Computed volume per atom and density for a set of crystals that contain tin

For 12 crystals that contain tin, the volume per atom and density were calculated with BLYP+D3(BJ). The program used was VASP. The table below shows the results. The mean atomic mass follows from the chemical formula alone, so it is not a calculated result.

\begin{tabular}{lrrrr}
\hline
crystal & structure & mean atomic mass (u) & volume per atom (Å³) & density (g/cm³) \\
\hline
SnTe & zinc blende & 123.16 & 46.0 & 4.448 \\
SnTe & rock salt & 123.16 & 32.1 & 6.377 \\
SnTe & CsCl type & 123.16 & 28.9 & 7.089 \\
SnSe & rock salt & 98.84 & 27.3 & 6.019 \\
Sr3SnO & Pm-3m & 79.51 & 26.4 & 5.003 \\
SnO & P4/nmm & 67.35 & 18.0 & 6.224 \\
Li3Sn & Fm-3m & 34.88 & 15.0 & 3.862 \\
SnO2 & I4\_1/amd & 50.24 & 14.1 & 5.904 \\
SnO2 & Pnnm & 50.24 & 12.5 & 6.658 \\
SnO2 & rutile & 50.24 & 12.5 & 6.658 \\
Mn3SnN & Pm-3m & 59.51 & 11.5 & 8.615 \\
Mn3SnH & Pm-3m & 56.91 & 11.2 & 8.437 \\
\hline
\end{tabular}

The volume per atom and the mean atomic mass tend to rise together: a larger volume per atom usually goes with a higher mean atomic mass. Li3Sn and Mn3SnN do not follow this tendency. Li3Sn has the larger volume per atom (15.0 Å³ against 11.5 Å³), but its mean atomic mass is lower (34.88 u against 59.51 u).

For the 3 crystals that contain tellurium, the mean volume per atom is 35.7 Å³, compared with 16.5 Å³ for the others. SnTe (zinc blende) has the largest volume per atom, 46.0 Å³. Mn3SnH has the smallest, 11.2 Å³.